Calculated formation energy and minimum direct gap for crystals that contain titanium

We calculated the formation energy and minimum direct gap of 10 crystals that contain titanium with WC, using SIESTA, and list them in the table.

| crystal | structure | formation energy (eV/atom) | minimum direct gap (eV) |
|---|---|---|---|
| Zr2HfTiO8 | P-42m | −3.6216 | 3.36 |
| Ba2ZrTiO6 | P4mm | −3.4464 | 2.38 |
| ZrTiO4 | Cmmm | −3.4164 | 2.20 |
| Ca2ZrTiO6 | I4/m | −3.4090 | 2.86 |
| HfTiO4 | Cmmm | −3.3870 | 2.17 |
| SrCaTi2O6 | P4mm | −3.3470 | 2.38 |
| HfTi3O8 | C222 | −3.3216 | 2.22 |
| TiSiO4 | I-4m2 | −3.0527 | 2.39 |
| Zr2TiPb3O9 | Cmmm | −2.5350 | 2.52 |
| ZrTi2Pb3O9 | Pmm2 | −2.5265 | 2.35 |

Knowing the formation energy of one of these crystals tells us little about its minimum direct gap. Averaged over the 3 crystals that contain hafnium, the formation energy comes to −3.4434 eV/atom. For the remaining crystals the mean is −3.1047 eV/atom. Of the crystals in the table, ZrTi2Pb3O9 has the highest formation energy, at −2.5265 eV/atom, while Zr2HfTiO8 has the lowest, at −3.6216 eV/atom.